A table of product of resistivity and mean free path and elastic constant C44 for crystals of space group P4mm that contain ruthenium

Calculations with PBEsol in the unnamed code supply the product of resistivity and mean free path and elastic constant C44 of 8 crystals of space group P4mm that contain ruthenium, which the following table sets side by side.

```
crystal,resistivity × mean free path (×10⁻¹⁶ Ω m²),C44 (GPa)
TaAl3Ru2,22.18,123.5
NbAlRhRu,10.49,110.7
TaCuRhRu,15.20,107.6
NbGaRhRu,10.58,102.3
NbAlNiRu,8.56,89.9
TaAlCoRu,13.65,89.2
TiTaRhRu,8.25,78.2
ZrTaNbRu3,9.35,66.1
```

Where the product of resistivity and mean free path is larger, the elastic constant C44 tends to be higher too. The trend does not hold for TaAlCoRu and NbAlRhRu. The product of resistivity and mean free path of TaAlCoRu (13.65 ×10⁻¹⁶ Ω m²) exceeds that of NbAlRhRu (10.49 ×10⁻¹⁶ Ω m²), while the elastic constant C44 of TaAlCoRu (89.2 GPa) is lower than the 110.7 GPa of NbAlRhRu.

Calculations like these say nothing about whether each crystal can be made, and some of the crystals are purely theoretical.